On the defect formation energy and maximum atomic spin moment of point defects in crystals that contain sulfur

The table below lists the defect formation energy and maximum atomic spin moment of 8 point defects in crystals that contain sulfur, all calculated at the r2SCAN+D3(BJ) level with GPAW.

| crystal | crystal structure | defect | defect formation energy (eV) | max. spin moment of an atom (μB) |
|---|---|---|---|---|
| WMoS4 | P-6m2 | Mo vacancy, cell of 23 atoms | 7.178 | 0.3 |
| VMoS4 | P-6m2 | Mo vacancy, cell of 23 atoms | 7.164 | 1.0 |
| SnS2 | CdI2 type | Sn vacancy, cell of 26 atoms | 6.446 | 0.4 |
| TiMoTe2S2 | P-6m2 | Te-on-Ti antisite, cell of 24 atoms | 4.879 | 0.0 |
| Hf2SnS6 | P-3m1 | Sn-on-S antisite (site 3 of 3), cell of 36 atoms | 4.646 | 0.4 |
| VWS4 | P-6m2 | S vacancy (next to 3 W), cell of 23 atoms | 3.566 | 1.0 |
| Hf3TiS8 | P2/m | S vacancy (site 1 of 3), cell of 23 atoms | 3.477 | 0.6 |
| MoSeS | P-3m1 | Se vacancy, cell of 23 atoms | 2.952 | 0.0 |

The Mo vacancy in WMoS4 and the Mo vacancy in VMoS4 have almost the same defect formation energy (7.178 eV and 7.164 eV), but clearly different maximum atomic spin moments: 0.3 μB and 1.0 μB. As far as these crystals are concerned, the defect formation energy and the maximum atomic spin moment seem to vary independently.

The defect energies apply to neutral defects, atoms being exchanged with the pure elements.